The table below lists the volume per atom, maximum atomic spin moment and formation energy of 15 crystals of four elements, as they were calculated with PBE+U in VASP. No calculation was needed for the mean atomic mass, which was obtained from the formula of each crystal.

| crystal | structure | volume per atom (Å³) | mean atomic mass (u) | max. spin moment of an atom (μB) | formation energy (eV/atom) |
|---|---|---|---|---|---|
| Sr5LiV4O15 | R-3m | 11.93 | 35.55 | 0.6 | −2.865 |
| Ca2VGe2O8 | P4bm | 14.66 | 31.10 | 1.0 | −2.575 |
| La3NiSnO8 | Cmcm | 15.16 | 55.55 | 1.5 | −2.847 |
| SrNi2Ge2O8 | P-3c1 | 15.61 | 36.79 | 2.1 | −1.815 |
| Al3Co5O9F | Pm | 11.90 | 29.92 | 2.7 | −2.176 |
| Co2CuAs2O8 | P1 | 12.67 | 35.33 | 2.8 | −1.495 |
| RbMn2Cr2O8 | C2/m | 11.49 | 32.87 | 3.3 | −2.041 |
| VMnHg2F10 | P2_1/c | 15.54 | 49.79 | 3.9 | −2.437 |
| CsK2Mn2F9 | P-62c | 17.70 | 35.14 | 4.0 | −2.860 |
| Sr3Mn2MoO9 | P6_3/mmc | 12.98 | 40.85 | 4.0 | −2.553 |
| Mn3GaAg2O8 | P2/c | 11.96 | 41.30 | 4.1 | −1.585 |
| Na2CrFeO4 | Imma | 10.68 | 27.23 | 4.3 | −2.005 |
| TlFeMo2O8 | P-3m1 | 18.24 | 48.34 | 4.3 | −1.909 |
| SrMn2Sn2O7 | Cmcm | 17.73 | 45.58 | 4.6 | −2.161 |
| Eu4Hf3TiO12 | P4/mmm | 13.72 | 69.16 | 6.7 | −3.689 |

Among the crystals of the table, Co2CuAs2O8 had the highest formation energy, at −1.495 eV/atom, and Eu4Hf3TiO12 the lowest, at −3.689 eV/atom. The values of the mean atomic mass were scattered without a clear pattern when set against the formation energy.